Films that contain silicon and their mean nearest-neighbour distance, electron affinity and band gap

This page gathers mean nearest-neighbour distance, electron affinity and band gap for 10 films that contain silicon. None of these numbers are measured. They come from PBEsol calculations run in Quantum ESPRESSO 7.5.

```
crystal,crystal structure,film,mean nearest-neighbour distance (Å),electron affinity (eV),band gap (eV)
Si2GeN4(010),P2_1/m,4.5 Å,1.6997,5.235,0.72
MgSiO3(100),–,"12 Å, O at the surface",1.7098,3.189,4.56
SiGeO4(010),Pc,14.1 Å,1.6470,5.027,2.94
SiGeN2O(010),Cc,11.3 Å,1.6892,4.174,2.47
K2SiF6(110),Fm-3m,11.5 Å,1.9393,1.383,6.96
MgSiN2(110),I-42d,8.1 Å,1.7924,2.816,2.54
Si5Se2O8(001),–,"9 Å, Se at the surface",1.6810,4.099,2.38
Si5S2O8(0001),–,"9 Å, S at the surface",1.6620,4.247,2.89
SnSiO4(110),C222_1,15.3 Å,1.6884,5.749,2.57
Si2GeC(010),Cm,3.4 Å,1.9330,4.090,0.83
```

The largest electron affinity in the table belongs to SnSiO4(110) (5.749 eV). The smallest electron affinity belongs to K2SiF6(110) (1.383 eV). On the whole, a larger mean nearest-neighbour distance goes with a smaller electron affinity in this table. Expect some exceptions. The tendency does not hold for Si2GeN4(010) and Si5Se2O8(001). The mean nearest-neighbour distance of Si2GeN4(010) is 1.6997 Å and that of Si5Se2O8(001) is 1.6810 Å, but the electron affinity of Si2GeN4(010) (5.235 eV) is larger than that of Si5Se2O8(001) (4.099 eV). K2SiF6(110) and Si2GeC(010) almost match in mean nearest-neighbour distance, at 1.9393 Å and 1.9330 Å, but differ clearly in electron affinity, at 1.383 eV and 4.090 eV.